## Crystals of space group P3m1 that contain nitrogen, calculated longitudinal speed of sound, Poisson's ratio, transverse speed of sound and lattice parameter a

For 14 crystals of space group P3m1 that contain nitrogen, the longitudinal speed of sound, Poisson's ratio, transverse speed of sound and lattice parameter a were calculated with PET-MAD-S 1.6. The calculations were run in UPET, and the results are collected in the table.

| crystal | longitudinal speed of sound (km/s) | Poisson's ratio | transverse speed of sound (km/s) | a (Å) |
|---|---|---|---|---|
| ScAlIn2N4 | 6.6 | 0.32 | 3.4 | 3.4307 |
| AlGa3P2N2 | 6.8 | 0.27 | 3.8 | 3.5160 |
| Ta2Nb5VN8 | 5.9 | 0.42 | 2.2 | 3.1514 |
| Ti2VCN2 | 9.2 | 0.25 | 5.3 | 2.9947 |
| HfTaNb2N4 | 6.9 | 0.18 | 4.3 | 2.9992 |
| Ga2SbAsN2 | 4.5 | 0.37 | 2.1 | 3.8003 |
| Al2Ga4As3N3 | 5.9 | 0.28 | 3.3 | 3.5826 |
| ZrHf2C2N | 6.4 | 0.21 | 3.9 | 3.2706 |
| TiWCN | 7.1 | 0.20 | 4.4 | 2.9186 |
| Al3SbPN | 5.7 | 0.35 | 2.7 | 3.7118 |
| LaScAlN3 | 7.0 | 0.29 | 3.8 | 3.2568 |
| Sc3Al2InN6 | 7.7 | 0.33 | 3.9 | 3.3778 |
| Zr2VCN2 | 8.0 | 0.23 | 4.7 | 3.1974 |
| HfTiCN | 6.6 | 0.25 | 3.8 | 3.0784 |

In general, the transverse speed of sound is lower where the lattice parameter a is larger. This does not hold for every pair. AlGa3P2N2 has a larger lattice parameter a than Ta2Nb5VN8 (3.5160 Å against 3.1514 Å), but a higher transverse speed of sound (3.8 km/s against 2.2 km/s). The 3 crystals that contain gallium have a mean lattice parameter a of 3.6330 Å, the others one of 3.2170 Å. The largest lattice parameter a in the table is found for Ga2SbAsN2 (3.8003 Å), the smallest for TiWCN (2.9186 Å).